**Single layers and their minimum direct gap and ionisation energy**

Calculations with HSE03 in VASP provided the minimum direct gap and ionisation energy for the 9 single layers in the following table. Structural relaxation preceded the calculations and was done with PBEsol.

| crystal | minimum direct gap (eV) | ionisation energy (eV) |
|---|---|---|
| WO2 | 2.53 | 6.90 |
| PtSeS | 2.26 | 6.36 |
| PtSe2 | 2.08 | 6.06 |
| Ga3P2N | 2.06 | 5.21 |
| WSe2 | 2.01 | 5.38 |
| ZrHfP2ICl | 1.67 | 5.90 |
| Bi2Se3 | 1.66 | 6.25 |
| WTe2 | 1.56 | 4.93 |
| Ga3As2N | 1.04 | 4.98 |

Among these crystals, the highest ionisation energy belongs to WO2, at 6.90 eV, and the lowest to WTe2, at 4.93 eV. There is a tendency for the ionisation energy to be higher where the minimum direct gap is larger. For Ga3P2N and Bi2Se3, the tendency is reversed. Although Ga3P2N has the larger minimum direct gap (2.06 eV against 1.66 eV), its ionisation energy of 5.21 eV is lower than that of Bi2Se3, 6.25 eV.